## Crystals that contain germanium: elastic constant C13 and band gap

Here we have 6 crystals that contain germanium, and the table gives their elastic constant C13 and band gap as we calculate them with optB88-vdW in SIESTA 5.4.2. We don't compute the mean atomic mass. It follows directly from the chemical formula.

| crystal | C13 (GPa) | band gap (eV) | mean atomic mass (u) |
|---|---|---|---|
| ZnGeN2 (R-3m) | 84.89 | 0.495 | 41.5 |
| GeO2 (P4_2/mnm) | 134.66 | 0.559 | 34.9 |
| SrGe2 (I4/mmm) | 2.53 | 0.000 | 77.6 |
| Ge2SeS (R-3m) | 37.92 | 0.219 | 64.1 |
| Sc4GeTe7 (P-3m1) | 25.78 | 0.582 | 95.5 |
| HfGeN2 (P4/mmm) | 106.11 | 0.000 | 69.8 |

Elastic constant C13 and mean atomic mass tend to pull in opposite directions here: a higher elastic constant C13 usually comes with a lower mean atomic mass. Take Sc4GeTe7 and SrGe2. The elastic constant C13 of Sc4GeTe7 is higher, 25.78 GPa against 2.53 GPa, but its mean atomic mass, 95.5 u, is higher than that of SrGe2, 77.6 u.